The following values of maximum gap near the Fermi level, maximum atomic spin moment and substitution energy were computed for 14 cadmium-doped crystals that contain oxygen. All calculations were performed with PBE in Quantum ESPRESSO.

| crystal | crystal structure | defect | max. gap near the Fermi level (eV) | max. spin moment of an atom (μB) | substitution energy (eV) |
|---|---|---|---|---|---|
| AlGaO3 | R3c | Cd-doped, cell of 40 atoms | 3.14 | 0.10 | 4.2 |
| NaCrO2 | C2/m | Cd-doped, cell of 32 atoms | 0.72 | 2.49 | 3.5 |
| YAlO3 | R-3c | Cd-doped, cell of 40 atoms | 4.48 | 0.10 | 8.3 |
| GaIn3O6 | R3 | Cd-doped, cell of 40 atoms | 0.86 | 0.11 | 3.6 |
| Li2NbCo3O8 | R-3m | Cd-doped, cell of 28 atoms | 0.69 | 0.25 | 1.4 |
| Y3ScO6 | R3 | Cd-doped, cell of 30 atoms | 3.91 | 0.13 | 7.9 |
| BaLaGaO4 | P2_12_12_1 | Cd-doped, cell of 28 atoms | 3.09 | 0.25 | 4.0 |
| NaLi7O4 | P-43m | Cd-doped, cell of 48 atoms | 2.92 | 0.09 | 3.1 |
| GaBO3 | R-3c | Cd-doped, cell of 40 atoms | 2.55 | 0.14 | 8.2 |
| AlGa3O6 | R3 | Cd-doped, cell of 40 atoms | 2.31 | 0.10 | 7.2 |
| AlInO3 | R32 | Cd-doped, cell of 40 atoms | 2.14 | 0.10 | 2.8 |
| LuAl2GaO6 | R3 | Cd-doped, cell of 40 atoms | 3.42 | 0.09 | 3.7 |
| LaSc2AlO6 | R3 | Cd-doped, cell of 40 atoms | 3.92 | 0.14 | 5.7 |
| LaYAlGaO6 | R3 | Cd-doped, cell of 40 atoms | 3.74 | 0.08 | 7.6 |

- As a rule, though not without exceptions, the substitution energy is higher for those crystals whose maximum gap near the Fermi level is larger.
- An exception to this is found in Cd-doped LuAl2GaO6 and Cd-doped GaBO3. The maximum gap near the Fermi level of Cd-doped LuAl2GaO6 is larger (3.42 eV against 2.55 eV), yet its substitution energy is lower, at 3.7 eV compared with 8.2 eV.
- A mean maximum gap near the Fermi level of 4.04 eV is obtained for the 3 crystals that contain yttrium, and one of 2.34 eV for the rest.
- The largest maximum gap near the Fermi level in the table is found for Cd-doped YAlO3, at 4.48 eV, and the smallest maximum gap near the Fermi level for Cd-doped Li2NbCo3O8, at 0.69 eV.

The defect energies are for neutral defects, with atoms exchanged with the pure elements.